This data set lists the maximum shift of a host atom, outward shift of the neighbours, defect formation energy and maximum gap near the Fermi level of 14 point defects in crystals that contain phosphorus. All values were calculated with PBEsol in the unnamed code.

```
crystal       crystal structure                                                                                              defect  max. shift of a host atom (Å)  mean outward shift of neighbours (Å)  defect formation energy (eV)  max. gap near the Fermi level (eV)
Al2In2AsP3                   Cm  P-on-Al antisite (next to 2 As and 2 P), +0.5% biaxial strain in the (001) plane, cell of 32 atoms                           0.10                                  0.03                           2.8                                 0.7
Ga3In4AsP6                   Cm                                                          In vacancy (site 2 of 4), cell of 27 atoms                           0.30                                 -0.26                           4.0                                 0.7
PH4F                     P6_3mc                                                           H vacancy (next to 1 F), cell of 35 atoms                           1.94                                  1.90                           2.0                                 3.6
GaIn2P3                    P3m1                                                   Ga-on-In antisite (site 1 of 4), cell of 36 atoms                           0.17                                 -0.14                          -0.4                                 0.6
Al5SbAs3P                   R3m                                                   Sb-on-As antisite (site 2 of 3), cell of 70 atoms                           0.15                                  0.14                           0.8                                 0.4
Mg2AlInP2O10               P2_1                                                          O vacancy (site 7 of 10), cell of 31 atoms                           0.65                                  0.07                           3.9                                 2.7
Al4As3P                    Amm2                                                    P-on-As antisite (site 2 of 2), cell of 64 atoms                           0.06                                 -0.06                          -0.3                                 1.2
In7As6P                      R3                                                          As vacancy (site 2 of 2), cell of 27 atoms                           0.71                                 -0.23                           2.5                                 0.4
GaP                 zinc blende                                                                  P-on-Ga antisite, cell of 32 atoms                           0.04                                  0.04                           1.9                                 0.5
Al2Ga4As3P3                  P1                                                    P-on-Ga antisite (site 2 of 4), cell of 36 atoms                           0.07                                  0.04                           2.5                                 0.2
ZrPI                          –                                                           Zr-on-I antisite, sheet, cell of 36 atoms                           0.94                                  0.28                           4.6                                 0.7
Ga5InP6                      Cm                                                    In-on-P antisite (site 1 of 4), cell of 36 atoms                           0.25                                  0.18                           3.1                                 0.3
Al4Ga3AsP6                  R3m                                          Al-on-Ga antisite (next to 1 As and 3 P), cell of 42 atoms                           0.01                                  0.00                          -0.3                                 1.0
Ga2InP3                   I-4m2                                                                        In vacancy, cell of 29 atoms                           0.41                                 -0.36                           3.6                                 0.9
```

Sorting by maximum shift of a host atom does not bring the values of maximum gap near the Fermi level into any recognisable order. The values of maximum gap near the Fermi level span from 0.2 eV (the P-on-Ga antisite in Al2Ga4As3P3) up to 3.6 eV (the H vacancy in PH4F).